### Crystals of space group Cm compared by volume per atom, band gap and density of states near the Fermi level

For 17 crystals of space group Cm we calculated volume per atom, band gap and density of states near the Fermi level with r2SCAN, using VASP, and collected the results in the table.

```
crystal    volume per atom (Å³)  band gap (eV)  DOS within 0.2 eV of the Fermi level (states/eV per atom)
Ga3InSbN3                  18.7            0.0                                                       0.17
TaNb2CO2                   11.4            0.0                                                       0.47
TaVWP3                     14.6            0.0                                                       0.42
Si2GeC                     14.9            0.0                                                       0.10
VSb3N5                     15.6            0.0                                                       0.23
TaNbN                      13.4            0.0                                                       0.34
WSiGe                      14.2            0.0                                                       0.11
Al5CuIr                    15.0            0.0                                                       0.29
ZrHfCN                     12.3            0.0                                                       0.22
TaReWP3                    14.7            0.0                                                       0.38
Al4Co2Pt                   13.1            0.0                                                       0.30
HfTi3VN5                    9.8            0.0                                                       0.38
TiNbMo2N4                  10.2            0.0                                                       0.42
Ta4Nb2N3                   13.4            0.0                                                       0.34
W3Si5Ge                    13.7            0.0                                                       0.08
Hf5Se3S                    20.7            0.0                                                       0.43
NbW2Mo2                    16.2            0.0                                                       0.43
```

We see no clear relation between the density of states near the Fermi level and the volume per atom here. Hf5Se3S tops the table in volume per atom with 20.7 Å³, while HfTi3VN5 comes last with 9.8 Å³.